Distance to the site's neighbours and change in volume per atom of point defects in crystals that contain oxygen

The distance to the site's neighbours and change in volume per atom listed here for 10 point defects in crystals that contain oxygen are calculated values (PET-OMat-S, UPET 0.3.1).

| crystal | crystal structure | defect | mean distance to neighbours (Å) | change in volume (%) |
|---|---|---|---|---|
| MgO | rock salt | 12.5% F | 2.236 | 5.96 |
| AlGaO3 | C2/m | In-doped, cell of 30 atoms | 2.034 | 3.48 |
| GaInO3 | R-3 | 12.5% Pb | 2.235 | 3.09 |
| Li2BeSiO4 | C222_1 | 6.25% F | 1.732 | 2.63 |
| Y2Si2O7 | C2/m | V-doped, cell of 33 atoms | 1.818 | 1.98 |
| TiVO3 | R3c | Zr-doped, cell of 40 atoms | 2.123 | 1.77 |
| Sr4As2O | I4/mmm | Sb-doped, cell of 35 atoms | 3.471 | 1.40 |
| TiWO5 | Cc | Nb-doped, cell of 28 atoms | 2.015 | 1.11 |
| MgZn3O4 | P3m1 | Mn-doped, cell of 32 atoms | 2.073 | 0.80 |
| HfSnO4 | P-4m2 | V-doped, cell of 24 atoms | 1.924 | -2.22 |

A plot of distance to the site's neighbours against change in volume per atom for these crystals would show scatter rather than a trend. The largest change in volume per atom belongs to MgO with 12.5% F, at 5.96 %, and the smallest change in volume per atom to V-doped HfSnO4, at -2.22 %.